This page collects calculated formation energy, mean nearest-neighbour distance and effective electron mass for 20 crystals that contain tin. The calculations used rev-vdW-DF2 as implemented in VASP. The mean atomic mass is not a calculated result. It follows from the formula.

```
crystal,structure,formation energy (eV/atom),mean nearest-neighbour distance (Å),mean atomic mass (u),electron mass (mₑ)
Ge3SnO4,Pm,-1.30,1.9597,50.1,0.59
MgGe2SnO4,Cm,-1.55,1.9725,44.0,0.42
MgSnO2,Pm,-1.92,2.0205,43.8,0.42
ZnSnO2,Imma,-1.29,2.0729,54.0,0.26
MgGe2Sn3O6,P4mm,-1.52,2.1235,51.8,0.46
CdSnO2,Pm,-1.15,2.1407,65.8,0.59
ZnSn3O4,P4mm,-1.36,2.1570,60.7,0.57
GeSnO2,P4/nmm,-1.33,2.1646,55.8,0.29
ZnSn5O6,P4mm,-1.39,2.1858,62.9,0.41
SnPbO2,P4/nmm,-1.34,2.2786,89.5,0.31
Ge3SnSe4S4,P1,-0.31,2.3197,65.1,0.55
GeSnS2,Cmc2_1,-0.46,2.4847,63.9,0.31
SnSeS,Pc,-0.33,2.4888,76.6,0.20
Mg2CdSnS4,Pmm2,-0.73,2.5377,51.0,0.27
SnS,Pnma,-0.60,2.6481,75.4,0.19
Sn4SeS3,Pm,-0.56,2.6708,81.2,0.21
Sn3Se5S,P31m,-0.37,2.6860,87.0,0.28
Ge4SnTe2S3,R3m,-0.27,2.7202,76.1,0.34
Sn8Te5S3,Cm,-0.37,2.7758,105.2,0.18
Ca3SnCl8,P3m1,-2.22,2.7771,43.5,0.62
```

Of all entries, Ge4SnTe2S3 reaches the highest formation energy with -0.27 eV/atom, while Ca3SnCl8 stays at -2.22 eV/atom, the lowest value listed. The formation energy mostly follows the mean atomic mass. A crystal whose mean atomic mass is higher usually also has a higher formation energy. The tendency does not hold for SnPbO2 and GeSnS2. With a mean atomic mass of 89.5 u against 63.9 u, SnPbO2 still has a formation energy of -1.34 eV/atom, which is lower than the -0.46 eV/atom of GeSnS2. Close in mean atomic mass (51.8 u against 51.0 u), MgGe2Sn3O6 and Mg2CdSnS4 still differ clearly in formation energy (-1.52 eV/atom against -0.73 eV/atom).